For 10 crystals that contain silver, the effective electron mass and band gap given here come from r2SCAN+rVV10 calculations run in VASP 6.6.1. Before these calculations, all structures had been relaxed with PBEsol.

```
crystal,electron mass (mₑ),band gap (eV)
GaAgTe2 (I-42d),0.07,0.723
AlInAg2Te4 (I-4),0.10,1.050
AlGaAg2Te4 (I-4),0.11,1.135
AlAgTe2 (I-42d),0.13,1.664
Ag2GeS3 (Cc),0.14,0.672
In2Ag2GeS6 (Cc),0.23,1.198
MgAg2C2O6 (R-3),0.59,1.869
LiMg2Ag3C4O12 (P1),0.71,2.248
LiMgAgC2O6 (R3),0.85,2.889
Li3Mg2AgC4O12 (P1),1.32,3.479
```

- The effective electron masses span 0.07 mₑ (GaAgTe2) to 1.32 mₑ (Li3Mg2AgC4O12).
- Where the band gap is larger, the effective electron mass is mostly larger too.
- Compare AlInAg2Te4 with Ag2GeS3: the band gap is 1.050 eV against 0.672 eV, while the effective electron mass is 0.10 mₑ against 0.14 mₑ, so the effective electron mass of AlInAg2Te4 is smaller despite its larger band gap.
- Averaged over the 3 crystals that contain lithium, the effective electron mass is 0.96 mₑ, compared with 0.20 mₑ for the rest.